## Crystals that contain yttrium: Debye temperatures

Below you'll find Debye temperatures for 7 crystals that contain yttrium. These are calculated values (SevenNet-l3i5, run in SevenNet). Mean atomic mass is just worked out from the formula, so it isn't a computed result like the other columns.

| crystal | structure | mean atomic mass (u) | elastic Debye temperature (K) |
|---|---|---|---|
| LuYMgGe2 | Cmmm | 87 | 270.57 |
| YCoNi3B | C222 | 56 | 412.40 |
| Y4Zr3HfO14 | R-3m | 47 | 538.19 |
| YNiRh4 | Cmmm | 93 | 338.70 |
| YSc2In2N5 | P1 | 48 | 536.30 |
| YSc2N3 | P2_1/m | 37 | 707.50 |
| YSc2In2N5 | Cmcm | 48 | 550.78 |

The Debye temperature ranges from 270.57 K for LuYMgGe2 up to 707.50 K for YSc2N3. Crystals with a higher mean atomic mass mostly have a lower Debye temperature, though not in every case. A case that breaks the pattern is YNiRh4. Its mean atomic mass is higher than that of LuYMgGe2 (93 u vs. 87 u), and still its Debye temperature is higher, 338.70 K against 270.57 K for LuYMgGe2.